# Crystals that contain selenium: minimum direct gap and formation energy

This table presents the minimum direct gap and formation energy of 11 crystals that contain selenium. The values were computed with HSE06 using VASP. The column for mean atomic mass follows from the formula of each crystal and does not depend on the calculations.

| crystal | mean atomic mass (u) | minimum direct gap (eV) | formation energy (eV/atom) |
|---|---|---|---|
| Mg6SeS5 (P-62m) | 32.1 | 4.21 | -1.51 |
| Mg3ZnTeSe2S (Amm2) | 57.0 | 1.84 | -1.14 |
| Mg2Zn3Se4S (R3m) | 59.3 | 2.74 | -1.10 |
| LiAsSe2 (R3m) | 60.0 | 1.72 | -0.50 |
| Al4HgAs4Se (R3m) | 68.7 | 1.93 | -0.58 |
| Mg3Hg2Se5 (I-4m2) | 86.9 | 1.44 | -0.97 |
| Ga2Ag2TeSe3 (C2) | 90.0 | 1.33 | -0.53 |
| MgHgSe2 (I-42d) | 95.7 | 1.67 | -0.85 |
| In2CuAgTe2Se2 (C2) | 101.8 | 0.83 | -0.48 |
| In2TeSe (Fmmm) | 109.1 | 0.37 | -0.44 |
| ZnCd4Te4Se (R3m) | 110.4 | 1.26 | -0.61 |

- At the upper end of the range of minimum direct gaps stands Mg6SeS5 with 4.21 eV, and at the lower end In2TeSe with 0.37 eV.
- A higher mean atomic mass is usually accompanied by a smaller minimum direct gap in this table.
- Not every pair follows the trend. Mg2Zn3Se4S, whose mean atomic mass is higher than that of Mg3ZnTeSe2S (59.3 u versus 57.0 u), has a minimum direct gap of 2.74 eV, which is larger than the 1.84 eV found for Mg3ZnTeSe2S.